Below are 17 crystals that contain iron. For each, the formation energy, volume per atom, net spin moment per atom and density are given. The values come from optB88-vdW calculations in SIESTA 5.4.2.

```
crystal            formation energy (eV/atom)  volume per atom (Å³)  net moment per atom (μB)  density (g/cm³)
ZnFe (CsCl type)                         0.09                  12.3                     1.010            8.200
Mn2FeNi (P4/mmm)                         0.05                  11.7                     1.899            7.933
Mn2FeCo (P4/mmm)                         0.04                  11.3                     1.760            8.226
MnFe3 (Cmmm)                             0.04                  11.2                     1.826            8.210
Mn2FePd (P4/mmm)                         0.04                  13.1                     1.992            8.629
Fe3Co3Ni2 (Pmmm)                        −0.02                  11.2                     1.734            8.586
FeCo2Ni (P4/mmm)                        −0.03                  11.0                     1.589            8.739
Fe3Co3Pt2 (Pmmm)                        −0.10                  12.7                     1.763           12.033
FeCoNiPt (Pmmm)                         −0.13                  12.4                     1.399           12.300
ZnFeNi2 (Pmmm)                          −0.17                  11.5                     0.886            8.597
BaFe2As2 (I4/mmm)                       −0.55                  20.4                     0.000            6.488
AlFePtRh (Pmmm)                         −0.56                  14.2                     0.951           11.132
FeCl2 (Pnn2)                            −0.99                  20.2                     0.000            3.482
FeClO (Pmmn)                            −1.21                  16.3                     1.398            3.651
FeCoO4 (P2/m)                           −1.31                   9.9                     0.491            4.982
Cr3Fe2O8 (R3m)                          −1.94                  10.7                     0.396            4.731
MgZnFe2F10 (C2)                         −2.68                  12.6                     0.714            3.691
```

The highest formation energy belongs to ZnFe, at 0.09 eV/atom. The lowest formation energy belongs to MgZnFe2F10, at −2.68 eV/atom. The formation energy and the net spin moment per atom tend to rise together. A higher formation energy usually comes with a larger net spin moment per atom. An exception: ZnFe has a higher formation energy than Fe3Co3Pt2 (0.09 eV/atom against −0.10 eV/atom). Its net spin moment per atom is smaller all the same (1.010 μB against 1.763 μB). Crystals that contain oxygen: 3 entries, mean formation energy −1.49 eV/atom. All others: mean formation energy −0.36 eV/atom.